## Maximum gap near the Fermi level and distance to the site's neighbours across point defects in crystals that contain germanium

The table below lists maximum gap near the Fermi level and distance to the site's neighbours for 12 point defects in crystals that contain germanium. All values were calculated with r2SCAN+rVV10 in the unnamed plane-wave code.

| crystal | crystal structure | defect | max. gap near the Fermi level (eV) | mean distance to neighbours (Å) |
|---|---|---|---|---|
| CaTiGeO5 | C2/c | Ga-doped, cell of 32 atoms | 2.96 | 1.83 |
| Si2Ge3Sn | Cm | Sb-doped, cell of 36 atoms | 0.44 | 2.61 |
| Ge3N4 | P6_3/m | 8.33% Ni | 0.87 | 1.86 |
| Ge4TeSe2S | Pm | I-doped, cell of 32 atoms | 0.48 | 3.01 |
| ZnGeO3 | R-3 | Si-doped, cell of 40 atoms | 3.39 | 1.80 |
| Si2Ge3SnN8 | Pm | S-doped, cell of 28 atoms | 2.24 | 2.28 |
| GeSb2Te4 | R3m | 25% Mg | 0.30 | 2.85 |
| GeAs2Te4 | R-3m | Cl-doped, cell of 28 atoms | 0.37 | 3.01 |
| CdGeP2 | I-42d | Ni-doped, cell of 32 atoms | 0.64 | 2.19 |
| Sc2Ge2Te5 | P-3m1 | Sn-doped, cell of 36 atoms | 0.81 | 3.09 |
| GeBi4Te7 | P-3m1 | Pb-doped, cell of 36 atoms | 0.63 | 3.21 |
| Mg2GeO4 | spinel | Ag-doped, cell of 56 atoms | 2.32 | 2.22 |

The largest maximum gap near the Fermi level belongs to Si-doped ZnGeO3, with 3.39 eV. The smallest belongs to GeSb2Te4 with 25% Mg, with 0.30 eV. Maximum gap near the Fermi level and distance to the site's neighbours mostly move in opposite directions. Where the maximum gap near the Fermi level is larger, the distance to the site's neighbours is usually smaller. Sn-doped Sc2Ge2Te5 is one case that doesn't fit. Its maximum gap near the Fermi level of 0.81 eV is larger than the 0.44 eV of Sb-doped Si2Ge3Sn. Its distance to the site's neighbours of 3.09 Å is larger than the 2.61 Å of Sb-doped Si2Ge3Sn. Averaged over the 3 crystals that contain oxygen, the maximum gap near the Fermi level is 2.89 eV. For the rest it is 0.75 eV.